For 17 crystals of three elements, the minimum direct gaps were calculated with revTPSS, using VASP. The results are collected in the following table. The atomic positions and cells had been relaxed with r2SCAN before the present calculations were made. The mean atomic mass listed in the table followed from the formula alone, not from the calculations.

| crystal | structure | mean atomic mass (u) | minimum direct gap (eV) |
|---|---|---|---|
| InTlTe2 | I4/mcm | 143.6 | 0.80 |
| InTlS2 | I4/mcm | 95.8 | 0.94 |
| Hf2N2O | Cc | 80.2 | 2.44 |
| Rb6Br4O | R-3c | 77.1 | 1.96 |
| Ba2Ta2O7 | Imma | 68.1 | 3.32 |
| BaPdO3 | P6_3/mmc | 58.3 | 1.89 |
| Zn5Se2S3 | I-4m2 | 58.1 | 1.84 |
| CdSnO3 | R-3 | 55.8 | 1.31 |
| ScIn3N4 | Pm | 55.7 | 0.58 |
| ZrHfO4 | I4_1/amd | 55.6 | 3.57 |
| KInS2 | R-3m | 54.5 | 2.35 |
| AlBAs2 | Cm | 46.9 | 0.59 |
| Zr2N2O | Cc | 45.3 | 2.12 |
| Ca4CCl4 | I4/mmm | 34.9 | 0.80 |
| Ti2N2O | Cc | 27.9 | 1.47 |
| Al6PN5 | Cm | 21.9 | 0.75 |
| B7P2N5 | I-4m2 | 14.8 | 0.97 |

Between the mean atomic mass and the minimum direct gap, no clear relation could be made out for these crystals.